## Calculated band gaps of crystals that contain zinc

For 8 crystals that contain zinc, the band gaps were calculated with PBEsol+D3(BJ) using SIESTA, and the results are collected below. Lattice parameters and atomic positions were fixed at the values from a PBE relaxation. Unlike the calculated columns, the mean atomic mass comes from the formula.

| crystal | structure | mean atomic mass (u) | band gap (eV) |
|---|---|---|---|
| ZnSiN2 | R3m | 30.4 | 0.66 |
| Zn3HgS4 | Cm | 65.6 | 1.19 |
| Mg2Zn2Te3Se | Pmm2 | 80.1 | 1.45 |
| Zn3Se2S | P3m1 | 64.4 | 1.35 |
| Zn2Al3GaO8 | Cm | 29.2 | 2.23 |
| MgZn3O4 | P3m1 | 35.6 | 1.23 |
| Zn5CdSeS5 | P3m1 | 56.5 | 1.29 |
| Mg4ZnHg3Te6Se2 | Cm | 105.5 | 0.78 |

Compared across the table, band gap and mean atomic mass follow no evident pattern.

Measured band gaps are usually larger than those obtained with PBEsol+D3(BJ).